### Table: work function and density of states near the Fermi level for films that contain silicon

We calculate work function and density of states near the Fermi level for 15 films that contain silicon with PBEsol, using Quantum ESPRESSO, and list them below.

| crystal | crystal structure | film | work function (eV) | DOS within 0.2 eV of the Fermi level (states/eV per atom) |
|---|---|---|---|---|
| Ni3Si(111) | Cu3Au type | 8.0 Å | 5.09 | 1.0 |
| WMoSi2(10-10) | P-3m1 | 5.4 Å | 4.62 | 0.8 |
| TiSiGe(001) | P2/c | 4.3 Å | 4.00 | 0.8 |
| Ti2VSi3(010) | Amm2 | 7.5 Å | 4.49 | 0.7 |
| TiSi(010) | Pnma | 7.2 Å | 4.01 | 0.7 |
| Hf2TiNbSi4(100) | – | 7 Å, Nb at the surface | 4.01 | 0.7 |
| LaNi2SiGe(110) | I4mm | 6.2 Å | 3.80 | 0.6 |
| ScNbSi4(110) | F222 | 4.2 Å | 3.71 | 0.6 |
| TiIrSi2(010) | P2_1/m | 4.0 Å | 4.92 | 0.6 |
| CaSi(100) | Cmcm | 13.5 Å | 3.52 | 0.5 |
| NiPtSiGe(010) | Pmc2_1 | 11.8 Å | 4.78 | 0.5 |
| Ni2IrRuSi4(110) | – | 8 Å, Ir at the surface | 5.00 | 0.5 |
| CoNiSiGe(001) | P2_1 | 13.6 Å | 4.80 | 0.4 |
| NiRuSiGe(001) | P2_1 | 13.9 Å | 4.54 | 0.4 |
| NiPtSi2(110) | P4mm | 4.6 Å | 5.00 | 0.2 |

The largest work function belongs to Ni3Si(111) (5.09 eV), the smallest to CaSi(100) (3.52 eV). Sorted by work function, the crystals show no clear pattern in density of states near the Fermi level. Of the crystals listed, 7 contain nickel. Their mean work function is 4.72 eV, that of the others 4.16 eV.